Mean nearest-neighbour distance and minimum optical phonon frequency for a set of crystals of space group C2

For 8 crystals of space group C2, the mean nearest-neighbour distance and minimum optical phonon frequency were calculated with LDA using VASP 6.6.1 and are given below.

\begin{tabular}{lrr}
\hline
crystal & mean nearest-neighbour distance (Å) & min. optical phonon at Γ (cm⁻¹) \\
\hline
SiGeSe2S2 & 2.1965 & 58 \\
In4SeS5 & 2.5441 & 59 \\
In2Cu2Se3S & 2.3511 & 61 \\
Au4S3O3 & 2.1053 & 80 \\
Si11Ge & 2.3454 & 118 \\
YScTa2O8 & 1.9489 & 120 \\
Si2CO6 & 1.4789 & 135 \\
Si3Ge3N8 & 1.7544 & 182 \\
\hline
\end{tabular}

In most cases, the minimum optical phonon frequency is lower where the mean nearest-neighbour distance is larger. The tendency is not followed by In2Cu2Se3S and SiGeSe2S2. Although the mean nearest-neighbour distance of In2Cu2Se3S is larger (2.3511 Å against 2.1965 Å), its minimum optical phonon frequency is higher than that of SiGeSe2S2 (61 cm⁻¹ against 58 cm⁻¹). Although the mean nearest-neighbour distance is almost equal for In2Cu2Se3S (2.3511 Å) and Si11Ge (2.3454 Å), the minimum optical phonon frequency differs markedly, being 61 cm⁻¹ and 118 cm⁻¹ respectively. The ability to make all of these crystals is not demonstrated by such calculations, and some of them are known only on paper.